**Calculated ionisation energy, electron affinity and minimum direct gap of films that contain calcium**

For 8 films that contain calcium, we calculated the ionisation energy, electron affinity and minimum direct gap with PBE, using Quantum ESPRESSO. The results are collected in the table below. We used structures that had previously been relaxed with PBEsol.

| crystal | crystal structure | film | ionisation energy (eV) | electron affinity (eV) | minimum direct gap (eV) |
|---|---|---|---|---|---|
| CaO(001) | rock salt | 14.3 Å | 4.058 | 1.1 | 3.0 |
| Ca2OsH6(111) | Fm-3m | 8.3 Å | 3.783 | 1.2 | 2.6 |
| Ca4Sb2Se(11-20) | P-6m2 | 12.4 Å | 3.618 | 2.7 | 0.9 |
| CaPbTeSe(11-20) | – | 9 Å, Se at the surface | 4.555 | 3.1 | 1.7 |
| CaZn2Sb2(11-20) | P-3m1 | 8.8 Å | 3.960 | 3.2 | 0.8 |
| CaPbTe2(11-20) | – | 9 Å, Te at the surface | 4.679 | 3.2 | 1.7 |
| CaMg2Bi2(11-20) | P-3m1 | 9.5 Å | 4.063 | 3.4 | 0.6 |
| CaYAsS(110) | P4/mmm | 11.4 Å | 3.941 | 3.6 | 0.3 |

At the top end of the electron affinity values sits CaYAsS(110) with 3.6 eV. At the bottom end is CaO(001) with 1.1 eV. The electron affinity and the minimum direct gap largely run against each other here: a larger electron affinity usually comes with a smaller minimum direct gap. One departure concerns CaPbTe2(11-20) and Ca4Sb2Se(11-20). With 3.2 eV, CaPbTe2(11-20) has a larger electron affinity than Ca4Sb2Se(11-20) with 2.7 eV, but its minimum direct gap is larger: 1.7 eV compared with 0.9 eV.